Screening of crystals of space group P6_3/mmc: density, maximum zone-centre phonon frequency without LO shift and mean nearest-neighbour distance

The table below lists the density, maximum zone-centre phonon frequency without LO shift and mean nearest-neighbour distance of 13 crystals of space group P6_3/mmc, calculated with r2SCAN in VASP. The mean atomic mass given in the table is not a calculated quantity. It follows directly from the chemical formula.

```
crystal  density (g/cm³)  max. phonon at Γ, no LO shift (cm⁻¹)  mean nearest-neighbour distance (Å)  mean atomic mass (u)
CaGa2P2            3.829                                 333.8                               2.5234                  48.3
CaAgAs             5.506                                 235.7                               2.7934                  74.3
BaMnO3             5.810                                 682.9                               2.0953                  48.1
Nb2GeC             7.825                                 600.0                               2.3373                  67.6
Nb2SnC             8.268                                 621.2                               2.3960                  79.1
Nb2SbC             8.313                                 585.9                               2.3995                  79.9
TaSi               8.384                                 465.3                               2.4848                 104.5
MoC                8.574                                 696.7                               2.1955                  54.0
SrAuBi             9.091                                 123.6                               3.0577                 164.5
TaSn               9.120                                 232.2                               2.7390                 149.8
Nb2PbC            10.161                                 618.1                               2.4189                 101.3
GaAuO2            10.255                                 711.0                               2.0233                  74.7
TaC               12.233                                 708.2                               2.1434                  96.5
```

- The maximum zone-centre phonon frequency without LO shift ranges from 123.6 cm⁻¹ for SrAuBi to 711.0 cm⁻¹ for GaAuO2.
- For most pairs of crystals in the table, the one with the larger mean nearest-neighbour distance has the lower maximum zone-centre phonon frequency without LO shift.
- An exception is CaAgAs. Its mean nearest-neighbour distance (2.7934 Å) is larger than that of TaSn (2.7390 Å), yet its maximum zone-centre phonon frequency without LO shift, 235.7 cm⁻¹, is higher than the 232.2 cm⁻¹ of TaSn.
- The mean maximum zone-centre phonon frequency without LO shift is 638.4 cm⁻¹ for the 6 entries that contain carbon and 397.8 cm⁻¹ for all other entries.
- In the sequence Nb2GeC 600.0 cm⁻¹, Nb2SnC 621.2 cm⁻¹, Nb2PbC 618.1 cm⁻¹, only one element changes, descending one group of the periodic table, and the maximum zone-centre phonon frequency without LO shift rises at some steps and falls at others.